### Surface energy and ionisation energy across films with (010) faces that contain selenium

For 15 films with (010) faces that contain selenium, we calculated the surface energy and ionisation energy with PBE in CP2K, and the results are gathered in the table below.

```
crystal          crystal structure    film  surface energy (J/m²)  ionisation energy (eV)
Sb2Te2Se(010)                   Cm   4.2 Å                  0.157                     5.0
Sb4Te5Se(010)                   Cm   4.2 Å                  0.138                     4.5
Ge5Te3SeS(010)                  Cm   4.1 Å                  0.179                     4.8
Nb2Se3(010)                 P2_1/m   5.2 Å                  0.674                     4.7
AlAgSeS(010)                    Cc  12.2 Å                  0.354                     5.8
Zn5Te2SeS2(010)               Imm2   4.1 Å                  0.220                     5.1
Ga2Se3(010)                     Cc  18.0 Å                  0.313                     5.3
Pt2TeSe2S(010)                  Cm   3.8 Å                  0.447                     4.8
BaSeS(010)                      Cc   4.9 Å                  0.410                     5.4
Sc2GeTe3Se(010)               Imm2   8.8 Å                  0.309                     4.4
CsRbAu2Se2(010)               Amm2   3.6 Å                  0.179                     3.7
Pb5SeS4(010)                  C2/m   6.4 Å                  0.537                     4.3
Pb6Se5S(010)                  C2/m  13.1 Å                  0.297                     4.7
AlAgTeSe(010)                   Cc  13.2 Å                  0.259                     5.4
AlGaSe3(010)                    Cc  13.7 Å                  0.353                     6.1
```

Among these crystals, AlGaSe3(010) has the highest ionisation energy, at 6.1 eV, and CsRbAu2Se2(010) the lowest ionisation energy, at 3.7 eV. In this table, the ionisation energy and the surface energy show no clear relation to each other. The mean ionisation energy is 5.8 eV among the 3 crystals that contain aluminium and 4.7 eV among the rest.